### Table of density and volume per atom for crystals of two elements

For this table I ran the unnamed code with PBE on 11 crystals of two elements and took their density and volume per atom from the output. Unlike the other columns, the mean atomic mass needs no calculation. The formula determines it.

\begin{tabular}{lrrr}
\hline
crystal & density (g/cm³) & volume per atom (Å³) & mean atomic mass (u) \\
\hline
CoRu2 (P6\_3/mmc) & 11.2 & 12.9 & 87 \\
NaSe3 (R-3m) & 4.4 & 24.6 & 65 \\
GaAs (Pmm2) & 5.9 & 20.2 & 72 \\
Pt2F (I4/mmm) & 14.9 & 15.2 & 136 \\
W2Mo (Ccce) & 13.5 & 18.9 & 155 \\
CaHf (P4/mmm) & 6.6 & 27.7 & 109 \\
Pt2C (I4/mmm) & 17.7 & 12.6 & 134 \\
Ir4Mo (P6/mmm) & 15.9 & 18.0 & 173 \\
KRe (Pmma) & 6.2 & 30.3 & 113 \\
LaTe4 (P4mm) & 5.8 & 37.0 & 130 \\
Ta2Sn3 (P4/mbm) & 10.9 & 21.9 & 144 \\
\hline
\end{tabular}

The spread in volume per atom is set by LaTe4, at 37.0 Å³, and Pt2C, at 12.6 Å³. As far as I can see, density tends to drop as volume per atom rises in this set. An exception I noticed is CaHf: its volume per atom of 27.7 Å³ is above the 20.2 Å³ of GaAs, but its density, 6.6 g/cm³, is higher than the 5.9 g/cm³ I get for GaAs. For CaHf the mean atomic mass is 109 u, against 72 u for GaAs. That is what makes CaHf denser, even with its larger volume per atom.